The surface energy and mean nearest-neighbour distance shown here for 20 films that contain silicon were obtained by calculation, with PET-OMat-S as the method and UPET as the program.

```
crystal           crystal structure    film  surface energy (J/m²)  mean nearest-neighbour distance (Å)
ZrSiO4(100)                   I-4m2   3.7 Å                   0.57                                1.775
TiSiC2(10-10)                P6_3mc  11.1 Å                   1.51                                1.892
Si6SnC(11-20)                   R3m  11.3 Å                   0.93                                2.135
CoNiSi2(010)                 Pmc2_1  17.3 Å                   2.89                                2.267
Ni2SiGe(010)                 P2_1/m   6.8 Å                   1.50                                2.280
NiPtSi2(010)                 Pmc2_1  11.6 Å                   1.83                                2.334
ZrHfCo4Si4(010)                C2/m   5.6 Å                   2.43                                2.337
NiPtSiGe(110)                  Pmm2   4.7 Å                   0.53                                2.356
Ni2Pd3PtSi3(010)               Amm2  21.1 Å                   1.75                                2.367
SiGe3SnPb2C(010)               Amm2  16.6 Å                   0.63                                2.381
IrSi(001)                      Pnma  12.5 Å                   1.93                                2.394
LaFeSi(100)                  P4/nmm   4.0 Å                   1.21                                2.412
CdSiAs2(11-20)                  R3m   6.2 Å                   0.26                                2.437
PtSi(010)                      Pnma   3.6 Å                   1.07                                2.452
TiSi2(001)                     Fddd  12.8 Å                   1.71                                2.519
Ti2MoSi6(001)                  C222  19.4 Å                   1.71                                2.543
WSi2(101)                    I4/mmm   5.9 Å                   2.14                                2.565
SrSi2(100)                 I4_1/amd   4.4 Å                   0.76                                2.585
NbSi2(001)                   I4/mmm  12.2 Å                   1.77                                2.602
LaPt2SiGe(010)                 Pmm2  15.1 Å                   0.90                                2.609
```

Knowing the surface energy of a crystal in this table tells us little about its mean nearest-neighbour distance. The highest surface energy in the table belongs to CoNiSi2(010), at 2.89 J/m², and the lowest to CdSiAs2(11-20), at 0.26 J/m². By surface energy alone, TiSiC2(10-10) (1.51 J/m²) and Ni2SiGe(010) (1.50 J/m²) are hard to tell apart. Their mean nearest-neighbour distances, 1.892 Å and 2.280 Å, are clearly different. If we separate out the 4 crystals that contain germanium, their mean surface energy is 0.89 J/m², against 1.53 J/m² for the rest.